**Calculated maximum atomic spin moment and density of states near the Fermi level for crystals of two elements**

The table lists maximum atomic spin moment and density of states near the Fermi level for 17 crystals of two elements, calculated with WC in GPAW 26.7.0. Geometries come from an earlier relaxation with PBEsol. The mean atomic mass is fixed by the formula and is not a result of the runs.

| crystal | structure | max. spin moment of an atom (μB) | mean atomic mass (u) | DOS within 0.2 eV of the Fermi level (states/eV per atom) |
|---|---|---|---|---|
| MnS | NiAs type | 2.999 | 43.50 | 0.37 |
| Fe5Co3 | Im-3m | 2.638 | 57.00 | 0.51 |
| Al5Co3 | Im-3m | 0.062 | 38.96 | 0.58 |
| Fe2O3 | R-3c | 0.921 | 31.94 | 0.77 |
| FeB | Pnma | 1.160 | 33.33 | 0.79 |
| GaFe3 | Fm-3m | 2.334 | 59.31 | 0.83 |
| Fe3Se4 | C2/m | 1.115 | 69.06 | 0.86 |
| Co3Cu5 | Im-3m | 1.310 | 61.82 | 1.02 |
| Fe2P | P-62m | 2.027 | 47.55 | 1.11 |
| CoNi | P4/mmm | 1.672 | 58.81 | 1.17 |
| Co3Ir | P-6m2 | 1.695 | 92.25 | 1.27 |
| Co4N | Pm-3m | 1.874 | 49.95 | 1.33 |
| HfCo2 | cubic Laves | 0.000 | 98.79 | 1.35 |
| CoPt3 | Cu3Au type | 1.873 | 161.04 | 1.38 |
| MnNi7 | Cmmm | 2.908 | 58.22 | 1.43 |
| Ni3Pd | Cu3Au type | 0.733 | 70.62 | 1.61 |
| FeCo2 | P-6m2 | 1.594 | 57.90 | 1.64 |

No clear relation between maximum atomic spin moment and density of states near the Fermi level shows in this table. MnS has the largest maximum atomic spin moment at 2.999 μB. HfCo2 has the smallest maximum atomic spin moment at 0.000 μB.